Here we give the elastic constant C13 and elastic constant C11 for 12 crystals that contain zirconium. These are calculated values, obtained with r2SCAN in the unnamed code.

```
crystal,structure,C13 (GPa),C11 (GPa)
Zr5Sn3,P6_3/mcm,45.26,203.02
ZrHfSiB,P4/mmm,43.28,228.56
ZrBe5,P6/mmm,50.84,256.79
Zr2InC,P6_3/mmc,61.79,264.43
Zr2HfC,P6_3/mmc,59.34,266.72
ZrHfSiC,P4/mmm,63.40,287.89
ZrHfO4,I-4m2,145.09,354.17
ZrTiC2,P-3m1,128.70,468.15
ZrHfNb2N4,P-6m2,151.41,545.16
Zr2HfTiN4,I-4m2,120.69,571.11
ZrHf2NbN4,I-4m2,118.51,612.54
ZrHf2TaN4,I-4m2,120.32,637.63
```

Of all the crystals in the table, ZrHfNb2N4 has the highest elastic constant C13 (151.41 GPa) and ZrHfSiB has the lowest elastic constant C13 (43.28 GPa). Crystals with a higher elastic constant C13 tend to have a higher elastic constant C11 as well, though not without exceptions. The rule does not hold for every pair. Although ZrHfO4 has the higher elastic constant C13 (145.09 GPa, compared with 118.51 GPa for ZrHf2NbN4), its elastic constant C11 of 354.17 GPa is lower than the 612.54 GPa of ZrHf2NbN4. The same kind of exception appears for ZrHfNb2N4 and ZrHf2TaN4. With 151.41 GPa, ZrHfNb2N4 has a higher elastic constant C13 than ZrHf2TaN4, which has 120.32 GPa. Even so, the elastic constant C11 of ZrHfNb2N4 (545.16 GPa) is lower than that of ZrHf2TaN4 (637.63 GPa).